Worked example: densities of crystals of two elements

Using the unnamed code at the r2SCAN level, we computed the densities of 11 crystals of two elements. The table collects these results. The mean atomic mass in the table is not a result of the calculations. It follows from the formula alone.

| crystal | structure | density (g/cm³) | mean atomic mass (u) |
|---|---|---|---|
| CaSi2 | P-3m1 | 2.49 | 32.1 |
| CaB2 | P6/mmm | 2.80 | 20.6 |
| KI | NiAs type | 3.09 | 83.0 |
| Al2Cu | I4/mcm | 4.52 | 39.2 |
| FeS2 | Pnnm | 4.93 | 40.0 |
| Ga2O3 | Cmcm | 6.75 | 37.5 |
| RuO2 | rutile | 7.09 | 44.4 |
| Al2Pt | I4/mcm | 8.59 | 83.0 |
| Nb3Sn | Fm-3m | 8.83 | 99.4 |
| PtS | P4_2/mmc | 10.10 | 113.6 |
| WSi2 | cubic Laves | 10.33 | 80.0 |

Crystals with a higher mean atomic mass mostly have a higher density as well, although this is a tendency rather than a strict rule. KI and Ga2O3 go against this. The mean atomic mass is higher for KI (83.0 u) than for Ga2O3 (37.5 u), whereas the density of KI, 3.09 g/cm³, is lower than that of Ga2O3, 6.75 g/cm³. The lower density of KI comes from how much space its atoms occupy. Its volume per atom is 44.6 Å³, compared with 9.2 Å³ for Ga2O3, and this outweighs its heavier atoms. Because density is mean atomic mass over volume per atom, nothing more is needed to explain the result. The density ranges from 2.49 g/cm³ for CaSi2 to 10.33 g/cm³ for WSi2.